The table below lists the calculated heat capacity at 300 K, Grüneisen parameter and volume per atom of 13 crystals of space group P3m1. All values were obtained with PBEsol in VASP.

```
crystal	isobaric heat capacity at 300 K (J/(K·mol of atoms))	Grüneisen parameter at 300 K	volume per atom (Å³)
ScAlGaN3	18.91	1.96	9.65
ZnCdTe2	24.32	0.66	31.06
Al2InAsP2	21.93	0.44	22.82
In2SbP	23.67	0.61	29.83
MgZnSeS	22.89	0.63	22.54
Zn2CdTeS2	23.45	0.73	23.78
CdHgSeS	23.81	0.40	26.88
SiSn	22.39	0.55	26.75
Ga2SbAs	23.67	0.70	25.62
CaGaGeH	19.77	1.29	16.98
Zn2CdS3	22.83	0.64	20.99
Zn2HgTeSe2	24.10	0.65	26.31
In2AsP	23.29	0.57	26.77
```

At the upper end of the heat capacity at 300 K column stands ZnCdTe2 with 24.32 J/(K·mol of atoms). At the lower end stands ScAlGaN3 with 18.91 J/(K·mol of atoms). There is a general tendency for the volume per atom to be larger in crystals whose heat capacity at 300 K is higher. An exception is found in Zn2CdTeS2 and SiSn. The heat capacity at 300 K is 23.45 J/(K·mol of atoms) for Zn2CdTeS2 and 22.39 J/(K·mol of atoms) for SiSn, so Zn2CdTeS2 has the higher heat capacity at 300 K, while its volume per atom, 23.78 Å³, is smaller than that of SiSn, 26.75 Å³. Averaged over the 3 crystals that contain gallium, the heat capacity at 300 K is 20.78 J/(K·mol of atoms). For the remaining crystals the average is 23.27 J/(K·mol of atoms).